The following table gathers 9 crystals of space group P3m1, together with their refractive index and band gap as calculated at the LDA level in Quantum ESPRESSO 7.5. The crystal structures used here had been relaxed beforehand with PBEsol. Whether all of these crystals can be made is not something these calculations reveal, and some exist only on paper.

```
crystal    long-wavelength refractive index  band gap (eV)
LaYO3                                   2.2          3.970
GaAlN2                                  2.3          2.895
ScAl3N4                                 2.3          2.938
GaBN2                                   2.3          3.398
ScAl2InN4                               2.4          1.701
ScB3N4                                  2.7          1.435
ScAlInN3                                2.9          1.590
YScInN3                                 3.1          1.087
ScGaInN3                                3.1          1.466
```

Averaged over the 4 crystals that contain indium, the refractive index comes to 2.9, compared with 2.4 for the rest of the table. On the whole, the band gap falls as the refractive index rises: where the refractive index is higher, the band gap is usually smaller. Not every pair follows the trend. Compare ScAlInN3 and ScB3N4: the refractive index is 2.9 for ScAlInN3 and 2.7 for ScB3N4, while the band gap is 1.590 eV and 1.435 eV, so here the band gap is larger for the crystal whose refractive index is higher.